## Computed volumes per atom for crystals of space group Im-3m

For 9 crystals of space group Im-3m, the volumes per atom were calculated with PBE in the unnamed code and are given in the table. Unlike the other columns, the mean atomic mass is not calculated but taken from the formula.

```
crystal  volume per atom (Å³)  mean atomic mass (u)
ZnSe3                    21.0                    76
SiAs3                    19.1                    63
Sr4La                    60.3                    98
Hf5C3                    14.6                   116
InAs3                    22.1                    85
K4BeCl3                  30.0                    34
CsW3                     20.8                   171
La3N                     24.7                   108
TiH3                      6.4                    13
```

Among these crystals, the volume per atom is largest for Sr4La (60.3 Å³) and smallest for TiH3 (6.4 Å³). Sorting by the mean atomic mass gives no clear order in the volume per atom.

With PBE, calculated volumes usually come out slightly too large. This makes the densities slightly too low.